## Volume per atom and density of crystals that contain boron

The following table contains calculated values of volume per atom and density for 17 crystals that contain boron. The calculations were carried out in the unnamed plane-wave code with PBE. It should be kept in mind that the mean atomic mass follows from the formula and is not a result of the calculations.

```json
[
  {"crystal": "Ga3BSb2 (P3m1)", "mean atomic mass (u)": 77.2, "volume per atom (Å³)": 21.9, "density (g/cm³)": 5.9},
  {"crystal": "Ba3B2 (Immm)", "mean atomic mass (u)": 86.7, "volume per atom (Å³)": 39.2, "density (g/cm³)": 3.7},
  {"crystal": "Ru3B2 (P6_3/mmc)", "mean atomic mass (u)": 65.0, "volume per atom (Å³)": 10.9, "density (g/cm³)": 9.9},
  {"crystal": "Ca3B (P6_3/mmc)", "mean atomic mass (u)": 32.8, "volume per atom (Å³)": 33.7, "density (g/cm³)": 1.6},
  {"crystal": "BN2 (Pnnm)", "mean atomic mass (u)": 12.9, "volume per atom (Å³)": 5.9, "density (g/cm³)": 3.6},
  {"crystal": "Al3B2N (P4/mmm)", "mean atomic mass (u)": 19.4, "volume per atom (Å³)": 12.8, "density (g/cm³)": 2.5},
  {"crystal": "PdB6 (Fm-3m)", "mean atomic mass (u)": 24.5, "volume per atom (Å³)": 10.7, "density (g/cm³)": 3.8},
  {"crystal": "Al2BAs2 (P4/mmm)", "mean atomic mass (u)": 42.9, "volume per atom (Å³)": 18.1, "density (g/cm³)": 3.9},
  {"crystal": "BP (P6_122)", "mean atomic mass (u)": 20.9, "volume per atom (Å³)": 18.0, "density (g/cm³)": 1.9},
  {"crystal": "BN (P3m1)", "mean atomic mass (u)": 12.4, "volume per atom (Å³)": 6.0, "density (g/cm³)": 3.5},
  {"crystal": "HfB3N (P-6m2)", "mean atomic mass (u)": 45.0, "volume per atom (Å³)": 15.2, "density (g/cm³)": 4.9},
  {"crystal": "HfB3N (Pm-3m)", "mean atomic mass (u)": 45.0, "volume per atom (Å³)": 9.4, "density (g/cm³)": 7.9},
  {"crystal": "In2BAs3 (P6/mmm)", "mean atomic mass (u)": 77.5, "volume per atom (Å³)": 32.4, "density (g/cm³)": 4.0},
  {"crystal": "K2SiB2 (P6/mmm)", "mean atomic mass (u)": 25.6, "volume per atom (Å³)": 18.9, "density (g/cm³)": 2.2},
  {"crystal": "B6N (R-3m)", "mean atomic mass (u)": 11.3, "volume per atom (Å³)": 7.5, "density (g/cm³)": 2.5},
  {"crystal": "BaBCl3 (P6/mmm)", "mean atomic mass (u)": 50.9, "volume per atom (Å³)": 44.4, "density (g/cm³)": 1.9},
  {"crystal": "TiMoBC2 (P6mm)", "mean atomic mass (u)": 35.7, "volume per atom (Å³)": 12.0, "density (g/cm³)": 5.0}
]
```

When the crystals are compared in pairs, the one with the higher mean atomic mass usually also has the larger volume per atom. An exception to this tendency is formed by Ru3B2 and Ca3B. The mean atomic mass of Ru3B2 is higher (65.0 u against 32.8 u), yet its volume per atom (10.9 Å³) is smaller than that of Ca3B (33.7 Å³). A further exception is found for HfB3N (Pm-3m) and BP. The higher mean atomic mass is held by HfB3N (Pm-3m) (45.0 u against 20.9 u), yet its volume per atom is smaller: 9.4 Å³ compared with 18.0 Å³ for BP. Of all crystals in the table, BaBCl3 has the largest volume per atom, 44.4 Å³, while BN2 has the smallest volume per atom, 5.9 Å³. Measured volumes are usually slightly smaller than those from PBE, which means that the calculated densities are slightly too low.